For 15 point defects in crystals that contain manganese, the maximum atomic spin moment, change in volume per atom and distance to the site's neighbours were calculated with PBEsol in GPAW 26.7.0. The values are given below.

```
crystal   crystal structure                                           defect  max. spin moment of an atom (μB)  change in volume (%)  mean distance to neighbours (Å)
KMnF3      cubic perovskite                       Cs-doped, cell of 40 atoms                             4.369                  0.98                            3.043
MnGeO3                  R-3                       In-doped, cell of 40 atoms                             4.275                  1.01                            2.141
Mn2SiS4                Pnma                       Al-doped, cell of 28 atoms                             4.145                 -1.96                            2.444
Na6MnTe4             P6_3mc                                         6.25% Sb                             3.988                 -0.55                            2.594
MnAuSb         half-Heusler                                           25% Co                             3.968                 -1.92                            2.723
MnS                    R-3m                       Fe-doped, cell of 28 atoms                             3.925                 -1.21                            2.462
MnNiSb         half-Heusler                                           25% Ge                             3.470                 -3.92                            2.427
MnGa                 P4/mmm  25% Mo, +1.5% biaxial strain in the (001) plane                             2.708                  5.31                            2.690
MnB2                 P6/mmm                       Hf-doped, cell of 24 atoms                             2.175                  4.71                            2.354
CaMnSi               P4/nmm                                         12.5% Al                             2.028                  1.43                            2.469
MnAlGe               P4/nmm                                           25% Mg                             1.980                  5.31                            2.695
MnAl4Ni3             P4/mmm                                           25% Ge                             1.966                  1.17                            2.486
MnGa4                 Im-3m                       Sn-doped, cell of 30 atoms                             1.177                  1.48                            2.489
Mn3AlN                Pm-3m                                            25% C                             1.037                  0.58                            1.885
TaMnSi                P-62m                       Ga-doped, cell of 27 atoms                             0.913                  0.64                            2.496
```

Sorting by the change in volume per atom gives no clear ordering of the distance to the site's neighbours. Cs-doped KMnF3 has the largest distance to the site's neighbours (3.043 Å) and Mn3AlN with 25% C the smallest distance to the site's neighbours (1.885 Å).